Table of band gaps for crystals of space group R-3

The band gaps of 11 crystals of space group R-3 were calculated with HSE06@PBE, using GPAW 26.7.0, and are given in the table. All structures had been relaxed with PBE before these calculations. The mean atomic mass is fixed by the formula and is not a result of the runs.

```json
[
  {"crystal": "Li8PbO6", "band gap (eV)": 3.8, "mean atomic mass (u)": 23.9},
  {"crystal": "Ba2TaBiO6", "band gap (eV)": 3.8, "mean atomic mass (u)": 76.1},
  {"crystal": "ZnGeO3", "band gap (eV)": 3.9, "mean atomic mass (u)": 37.2},
  {"crystal": "AlInO3", "band gap (eV)": 4.0, "mean atomic mass (u)": 38.0},
  {"crystal": "CaSnBi2O6", "band gap (eV)": 4.0, "mean atomic mass (u)": 67.3},
  {"crystal": "Li2WGeO6", "band gap (eV)": 4.3, "mean atomic mass (u)": 36.6},
  {"crystal": "Na2MgSi2O6", "band gap (eV)": 4.9, "mean atomic mass (u)": 20.2},
  {"crystal": "SrSnB2O6", "band gap (eV)": 5.4, "mean atomic mass (u)": 32.4},
  {"crystal": "CdSnF6", "band gap (eV)": 5.9, "mean atomic mass (u)": 43.1},
  {"crystal": "Y2AlGaO6", "band gap (eV)": 6.4, "mean atomic mass (u)": 37.1},
  {"crystal": "BaSnF6", "band gap (eV)": 7.9, "mean atomic mass (u)": 46.3}
]
```

For the 4 crystals that contain tin, mean band gap is 5.8 eV. For all others it is 4.4 eV. Here band gap says little about mean atomic mass.